The 9 crystals of space group Pmm2 in this table are compared by shear modulus, maximum zone-centre phonon frequency without LO shift and longitudinal speed of sound. The calculations used PBEsol and were run in VASP.

| crystal | shear modulus (GPa) | max. phonon at Γ, no LO shift (cm⁻¹) | longitudinal speed of sound (km/s) |
|---|---|---|---|
| AgPtW2 | 101 | 210.16 | 4.7 |
| Ta2WMoP4 | 141 | 427.33 | 6.2 |
| Si7C | 68 | 697.72 | 8.8 |
| BeCdTeSe | 24 | 463.98 | 4.0 |
| Hg4Te3S | 14 | 230.57 | 2.8 |
| Cu2AgPt | 44 | 219.72 | 4.2 |
| InCuSeS | 24 | 280.58 | 4.4 |
| Co2NiRh | 111 | 288.80 | 6.2 |
| GaTlAsP | 32 | 311.19 | 4.1 |

With some exceptions, the crystals with higher longitudinal speeds of sound are also those with higher shear moduli. The tendency does not hold for Si7C and Ta2WMoP4. The longitudinal speed of sound of Si7C, 8.8 km/s, is higher than that of Ta2WMoP4, 6.2 km/s, but its shear modulus, 68 GPa, is lower than the 141 GPa of Ta2WMoP4. The longitudinal speed of sound ranges from 2.8 km/s for Hg4Te3S to 8.8 km/s for Si7C. Whether every crystal listed here can actually be made is not settled by such calculations, and some are known only on paper.